For 9 crystals of space group I4/mmm, the volume per atom and density of states near the Fermi level given here were obtained from HSE12 calculations carried out with the unnamed plane-wave code. The mean atomic mass needs no calculation of the crystal and is obtained from the formula alone.

| crystal | mean atomic mass (u) | volume per atom (Å³) | DOS within 0.2 eV of the Fermi level (states/eV per atom) |
|---|---|---|---|
| AlIr7 | 172 | 13.89 | 0.46 |
| Ru8W | 110 | 13.47 | 0.78 |
| InCuPd2 | 98 | 15.34 | 0.19 |
| AlPd7 | 96 | 14.69 | 0.58 |
| AlRu7 | 92 | 13.36 | 0.64 |
| Cu8W | 77 | 12.55 | 0.32 |
| InNi2Cu | 74 | 12.99 | 0.21 |
| Ni8W | 73 | 10.84 | 0.42 |
| AlCu7 | 59 | 12.23 | 0.19 |

The volume per atom ranges from 10.84 Å³ for Ni8W up to 15.34 Å³ for InCuPd2. The volume per atom and the mean atomic mass tend to rise together: where the volume per atom is larger, the mean atomic mass is mostly higher too. The tendency does not hold for every pair. InCuPd2 has the larger volume per atom (15.34 Å³ against 13.89 Å³ for AlIr7), yet its mean atomic mass of 98 u is lower than that of AlIr7, at 172 u. A mean volume per atom of 12.29 Å³ is found for the 3 crystals that contain tungsten, against 13.75 Å³ for all other entries.